Collected below are 8 crystals with the cubic Laves structure and their lattice parameter a, density of states near the Fermi level and density, each value the result of a PBE calculation in Quantum ESPRESSO 7.5.

```
crystal   a (Å)  DOS within 0.2 eV of the Fermi level (states/eV per atom)  density (g/cm³)
Cr2Mo    6.8142                                                      1.596            8.395
FeNi2    6.5555                                                      1.276            8.169
ZrZn2    7.3844                                                      1.272            7.324
HfNi2    6.9272                                                      0.630           11.824
ZrMo2    7.6052                                                      0.566            8.550
Cd2Bi    8.5258                                                      0.468            9.299
ZrW2     7.6553                                                      0.467           13.589
Zn2Cu    6.9521                                                      0.218            7.682
```

As a rule, the lattice parameter a falls as the density of states near the Fermi level rises in this table. The tendency has exceptions, among them ZrMo2 and Zn2Cu. Although the density of states near the Fermi level of ZrMo2 is higher, at 0.566 states/eV per atom against 0.218 states/eV per atom, its lattice parameter a is larger: 7.6052 Å against 6.9521 Å. Looking at density of states near the Fermi level alone, Cr2Mo leads with 1.596 states/eV per atom, and Zn2Cu trails with 0.218 states/eV per atom.